Calculated formation energy, maximum atomic spin moment and density of states near the Fermi level of crystals of four elements

For 17 crystals of four elements, we calculated the formation energy, maximum atomic spin moment and density of states near the Fermi level with LDA, using VASP, and the results are collected in the table below.

| crystal | structure | formation energy (eV/atom) | max. spin moment of an atom (μB) | DOS within 0.2 eV of the Fermi level (states/eV per atom) |
|---|---|---|---|---|
| Sr2MnMoO6 | P4/mmm | -2.804 | 2.61 | 0.27 |
| BaLaFe2O6 | Fm-3m | -2.560 | 2.54 | 0.35 |
| BaCaVO4 | I4mm | -3.076 | 0.57 | 0.39 |
| MnAuC2O6 | R-3 | -1.268 | 3.64 | 0.40 |
| MnCdSb2S2 | Pm | -0.249 | 1.97 | 0.49 |
| MnGaAgPt | F-43m | -0.096 | 3.42 | 0.50 |
| ScFe2BiO6 | R3 | -2.067 | 3.37 | 0.55 |
| La2ScFeS6 | P4/mmm | -1.565 | 2.01 | 0.62 |
| CoNiPt2Si2 | R-3m | -0.244 | 1.46 | 0.78 |
| KTiSeS | Pmm2 | -1.077 | 0.71 | 0.79 |
| ZrReTe2S2 | P-6m2 | -0.712 | 0.00 | 0.85 |
| FeCoNiPt | P2/m | -0.024 | 2.71 | 1.01 |
| ScMn2CrN | P4/mmm | -0.431 | 1.06 | 1.14 |
| MnFe2Ni2Pd3 | Pmmm | 0.063 | 2.58 | 1.14 |
| CoNiCuIr | P3m1 | 0.113 | 1.61 | 1.19 |
| MnCoNi3Pd3 | P-4m2 | 0.063 | 2.93 | 1.55 |
| Cs2Co3SN2 | P6/mmm | 0.333 | 0.75 | 1.59 |

Sorting the crystals by density of states near the Fermi level brings no visible order to their maximum atomic spin moment.